Calculated volume per atom and density of 17 crystals of space group P2_1 (PET-OMat-S, UPET). The mean atomic mass column comes from the formula alone.

| crystal | volume per atom (Å³) | mean atomic mass (u) | density (g/cm³) |
|---|---|---|---|
| HfTiO4 | 10.812 | 48 | 7.4 |
| Co3NiSi4 | 10.960 | 43 | 6.6 |
| CoNiSi2 | 11.086 | 43 | 6.5 |
| ZrHfO4 | 11.419 | 56 | 8.1 |
| CoRuSiGe | 12.921 | 65 | 8.4 |
| MnGaFeAs | 13.335 | 64 | 8.0 |
| Al2GaAsN2 | 14.180 | 38 | 4.4 |
| NiPtSiGe | 14.418 | 89 | 10.2 |
| SiP2C | 14.532 | 26 | 2.9 |
| Fe2SbAsS2 | 15.587 | 62 | 6.6 |
| PdPtSiGe | 16.512 | 101 | 10.1 |
| VPb2Se2ClO8 | 16.595 | 56 | 5.6 |
| Pd2TeS3 | 19.045 | 73 | 6.3 |
| Pd2Sb2PCl | 21.060 | 87 | 6.9 |
| Pd2Sb2PBr | 21.691 | 95 | 7.2 |
| Pd2Sb2PI | 22.795 | 102 | 7.5 |
| ZnTl2Br4 | 36.613 | 113 | 5.1 |

The largest volume per atom belongs to ZnTl2Br4, at 36.613 Å³. The smallest volume per atom belongs to HfTiO4, at 10.812 Å³. Where the mean atomic mass is higher, the volume per atom is mostly larger as well.

The trend does not hold for ZrHfO4 and SiP2C. ZrHfO4 has the higher mean atomic mass, 56 u against 26 u, but its volume per atom is smaller, 11.419 Å³ against 14.532 Å³. For the 3 crystals that contain cobalt, the volume per atom averages 11.656 Å³. The remaining crystals average 17.757 Å³.